Listed below are 7 films that contain nickel with their net spin moment per atom and density of states near the Fermi level, calculated in SIESTA at the BLYP level. The geometries had been relaxed with PBEsol before the present calculations.

| crystal | crystal structure | film | net moment per atom (μB) | DOS within 0.2 eV of the Fermi level (states/eV per atom) |
|---|---|---|---|---|
| NiCu(11-20) | R-3m | 4.9 Å | 0.2 | 1.24 |
| MnFe3NiPt(110) | P4mm | 5.4 Å | 2.2 | 1.15 |
| Mn2CoNi(110) | P4/mmm | 6.1 Å | 2.0 | 1.12 |
| FeCoNi(100) | I4mm | 3.7 Å | 1.7 | 1.19 |
| CoNiPt2(110) | Pmmm | 8.6 Å | 0.8 | 1.20 |
| FeNi2Pt(110) | Imma | 6.3 Å | 1.2 | 0.93 |
| NiCu2Pt(010) | Cm | 4.0 Å | 0.2 | 0.93 |

Ordering the crystals by net spin moment per atom gives no recognisable order in the density of states near the Fermi level. Averaged over the 3 crystals that contain iron, the net spin moment per atom is 1.7 μB. For the remaining crystals it is 0.8 μB.